Calculations with rev-vdW-DF2 in VASP were carried out for 6 crystals of space group P-3m1 that contain sulfur. The table gives the resulting mean nearest-neighbour distance and density. The mean atomic mass listed in the table is not a result of the calculations but follows directly from the chemical formula.

| crystal | mean nearest-neighbour distance (Å) | mean atomic mass (u) | density (g/cm³) |
|---|---|---|---|
| BiS | 2.85 | 120.5 | 7.3 |
| AsS | 2.55 | 53.5 | 4.3 |
| SbS | 2.76 | 76.9 | 5.0 |
| ZrW2S6 | 2.47 | 72.4 | 6.3 |
| ZrTi2S6 | 2.47 | 42.1 | 3.5 |
| In2SeS | 2.61 | 85.2 | 5.0 |

There is a general tendency for the mean nearest-neighbour distance to be larger in crystals with a higher mean atomic mass. One departure from the trend concerns ZrW2S6 and AsS. With a mean atomic mass of 72.4 u, ZrW2S6 lies above AsS at 53.5 u, but its mean nearest-neighbour distance, 2.47 Å, is smaller than that of AsS, 2.55 Å.